Results for crystals that contain yttrium: volume per atom and density

The table gives volume per atom and density of 7 crystals that contain yttrium. These are calculated values, obtained with SevenNet-l3i5+D3(BJ) in SevenNet. Mean atomic mass comes from the chemical formula, not from the calculations.

| crystal | structure | volume per atom (Å³) | density (g/cm³) | mean atomic mass (u) |
|---|---|---|---|---|
| RbY2AgF8 | P2/m | 16.1 | 4.49 | 43.6 |
| YSc4GaN6 | P4mm | 11.6 | 5.03 | 35.2 |
| Y3AlGa3InN8 | C222 | 11.8 | 6.41 | 45.6 |
| YPtSb | half-Heusler | 23.4 | 9.61 | 135.2 |
| YScO3 | P3m1 | 12.4 | 4.88 | 36.4 |
| Lu2YAlO6 | R32 | 13.2 | 7.07 | 56.2 |
| YTaIBr7 | P1 | 33.4 | 4.75 | 95.6 |

Crystals with a higher mean atomic mass mostly have a larger volume per atom as well. The trend fails for Y3AlGa3InN8 and RbY2AgF8. Of the two, Y3AlGa3InN8 has the higher mean atomic mass, at 45.6 u against 43.6 u. Yet its volume per atom of 11.8 Å³ is smaller than the 16.1 Å³ of RbY2AgF8. YTaIBr7 has the largest volume per atom in the table, at 33.4 Å³. YSc4GaN6 has the smallest, at 11.6 Å³.